Using LDA as implemented in Quantum ESPRESSO, we obtain the band gaps of 12 crystals that contain scandium, shown in the table. Before these calculations, the crystal structures are relaxed with PBEsol. Unlike the other columns, the mean atomic mass comes directly from the formula rather than from the calculations.

| crystal | structure | band gap (eV) | mean atomic mass (u) |
|---|---|---|---|
| ScAl3N4 | Pm-3m | 1.951 | 22.7 |
| Sc3AlInN5 | I4mm | 0.260 | 34.7 |
| ScHfH4 | R-3m | 0.000 | 37.9 |
| ScAgO3 | cubic perovskite | 0.000 | 40.2 |
| ScGa2In3N6 | Cm | 0.791 | 51.1 |
| ScZr2AuO6 | Pmm2 | 1.433 | 52.0 |
| Sc3SnB | Pm-3m | 0.000 | 52.9 |
| ScIn3N4 | P3m1 | 0.566 | 55.7 |
| ScCu2 | I4/mmm | 0.000 | 57.3 |
| Sc6TlSnB2 | Fm-3m | 0.000 | 61.4 |
| ScNbPb2O6 | P4/mmm | 1.393 | 64.8 |
| Sc2GeTe2Se2 | Imm2 | 0.183 | 82.2 |

ScZr2AuO6 and Sc3SnB have nearly the same mean atomic mass (52.0 u and 52.9 u), but their band gap differs clearly (1.433 eV against 0.000 eV). Across the table, the band gap does not follow the mean atomic mass in any clear way.